Band gap and effective electron mass for a set of single layers

Listed here are 7 single layers with their band gap and effective electron mass, all calculated at the PBEsol level using PySCF 2.15.1. The crystal structures had been relaxed beforehand with PBE.

```
crystal,band gap (eV),electron mass (mₑ)
GaTe,1.31,0.273
CdHgBr4,2.27,0.447
ZnCdBr4,3.29,0.342
HfSeS,0.93,0.356
GaSe,1.69,0.145
SnSeS,0.91,0.322
GaS,2.18,0.207
```

At the top end, CdHgBr4 reaches an effective electron mass of 0.447 mₑ, and at the bottom end GaSe has 0.145 mₑ. Knowing the effective electron mass of a crystal here says little about its band gap. The mean effective electron mass is 0.208 mₑ for the 3 crystals that contain gallium and 0.367 mₑ for the others.